# Lattice parameter b, volume per atom, density and lattice parameter c computed for a set of crystals of space group F222

This table gives computed lattice parameter b, volume per atom, density and lattice parameter c for 6 crystals of space group F222. The calculations used BEEF-vdW as implemented in VASP.

```
crystal     b (Å)  volume per atom (Å³)  density (g/cm³)  c (Å)
TiMoSi4      8.25                  13.8              5.1   8.55
TiWSi4       8.27                  13.8              6.9   8.55
TiTaSi4      8.30                  14.3              6.6   8.62
TiNbSi4      8.30                  14.4              4.9   8.63
TiNbSi2Ge2   8.52                  15.3              6.2   8.74
TiWSi2Ge2    8.64                  14.8              8.1   8.52
```

Crystals with a larger lattice parameter b tend to have a larger volume per atom. The trend is not strict. Compare TiWSi2Ge2 with TiNbSi2Ge2. The lattice parameter b is larger for TiWSi2Ge2 (8.64 Å against 8.52 Å). The volume per atom is smaller for TiWSi2Ge2 (14.8 Å³ against 15.3 Å³). The lattice parameter b spans from 8.25 Å for TiMoSi4 to 8.64 Å for TiWSi2Ge2.